## Calculated surface energy, electron affinity and ionisation energy for films that contain phosphorus

Each row of the table is one of 12 films that contain phosphorus, and the columns give the surface energy, electron affinity and ionisation energy. All values come from calculations with PBEsol, run in Quantum ESPRESSO 7.5.

\begin{tabular}{lrrrrr}
\hline
crystal & crystal structure & film & surface energy (J/m²) & electron affinity (eV) & ionisation energy (eV) \\
\hline
BP(110) & zinc blende & 11.2 Å & 2.2 & 5.4 & 5.542 \\
Ga2In2As3P(010) & Cm & 6.2 Å & 0.6 & 4.7 & 5.063 \\
LiMnPO4(100) & I-4 & 9.7 Å & 0.6 & 3.9 & 5.502 \\
AlGa3As3P(11-20) & R3m & 4.0 Å & 0.6 & 3.8 & 5.418 \\
GaAlP2(11-20) & R3m & 5.8 Å & 1.0 & 5.2 & 5.571 \\
Al4GaP5(100) & I-4 & 17.3 Å & 1.6 & 4.7 & 5.581 \\
InP(110) & zinc blende & 6.2 Å & 0.7 & 4.7 & 5.200 \\
Ga3AsP2(010) & Imm2 & 5.8 Å & 0.9 & 5.0 & 5.126 \\
Ga3InP4(010) & Cm & 9.8 Å & 0.8 & 4.4 & 5.278 \\
Al2B3P5(010) & Cm & 3.4 Å & 0.9 & 4.2 & 5.694 \\
Ga3As2P(100) & I-4m2 & 7.9 Å & 0.7 & 4.1 & 5.045 \\
In5Sb3AsP(11-20) & R3m & 8.9 Å & 0.4 & 4.0 & 4.752 \\
\hline
\end{tabular}

The electron affinity ranges from 3.8 eV for AlGa3As3P(11-20) to 5.4 eV for BP(110). Crystals with a larger electron affinity mostly have a higher surface energy as well, though not in every case.

Compare Ga2In2As3P(010) with Al2B3P5(010). Although Ga2In2As3P(010) has the larger electron affinity (4.7 eV, against 4.2 eV for Al2B3P5(010)), its surface energy of 0.6 J/m² is lower than the 0.9 J/m² of Al2B3P5(010). Likewise, Ga3AsP2(010) has a larger electron affinity than Al4GaP5(100) (5.0 eV and 4.7 eV), yet the surface energy of Ga3AsP2(010) (0.9 J/m²) is lower than the surface energy of Al4GaP5(100) (1.6 J/m²).